### Calculated maximum atomic spin moment and outward shift of the neighbours of point defects in crystals that contain selenium

Below are the maximum atomic spin moment and outward shift of the neighbours of 6 point defects in crystals that contain selenium. All values were calculated with PBE+D3(BJ), using VASP 6.6.1.

\begin{tabular}{lrrrr}
\hline
crystal & crystal structure & defect & max. spin moment of an atom (μB) & mean outward shift of neighbours (Å) \\
\hline
VTeSe & P-6m2 & Te-on-Se antisite, cell of 24 atoms & 0.9 & 0.1 \\
Sn2SeS3 & Pm & Sn vacancy (next to 5 S and 1 Se), cell of 23 atoms & 0.3 & 0.0 \\
NbGaSe2S2 & Pm & Ga vacancy, cell of 23 atoms & 0.2 & -0.2 \\
WMoTeSe3 & P3m1 & Se-on-W antisite (next to 6 Se), cell of 36 atoms & 0.0 & 0.1 \\
W3MoSe3S5 & P3m1 & Se-on-W antisite (site 2 of 3), cell of 36 atoms & 0.0 & 0.1 \\
WSeS & P-6m2 & W vacancy (next to 6 Se), cell of 23 atoms & 0.0 & -0.1 \\
\hline
\end{tabular}

Between the outward shift of the neighbours and the maximum atomic spin moment there is no clear relation in this data.